## Calculated work function and density of states near the Fermi level of films with (100) faces

For 15 films with (100) faces, the table lists the work function and density of states near the Fermi level as computed with PBEsol. I ran all calculations in GPAW 26.7.0.

```
crystal	crystal structure	film	work function (eV)	DOS within 0.2 eV of the Fermi level (states/eV per atom)
Ti2SeS(100)	Imm2	4.9 Å	4.0	0.884
TlNi2S2(100)	I4/mmm	5.6 Å	4.6	0.865
ReMo4(100)	C2/m	19.1 Å	4.2	0.849
TiAl2(100)	Cmmm	7.8 Å	4.3	0.757
Rh2Ir3W5(100)	–	11 Å, Rh at the surface	4.9	0.747
NbMo(100)	P2/m	9.3 Å	3.8	0.684
LuCoCuP2(100)	I-4m2	5.6 Å	4.3	0.650
HfTiSi2Ge2(100)	C2	4.3 Å	4.3	0.618
Sc2Ni2Sn(100)	P4/mbm	10.5 Å	3.3	0.561
TiNiGe2(100)	Pmn2_1	9.7 Å	4.3	0.553
Pd2TeSe3(100)	P2_1	19.0 Å	4.7	0.516
ScVB2(100)	Pmn2_1	6.1 Å	3.7	0.501
YAlSi(100)	Cmcm	6.0 Å	3.5	0.464
NiPdGe(100)	P4/nmm	7.2 Å	4.7	0.442
AlGa(100)	Cmmm	10.1 Å	4.3	0.408
```

In these data, knowing the density of states near the Fermi level of a crystal says little about its work function.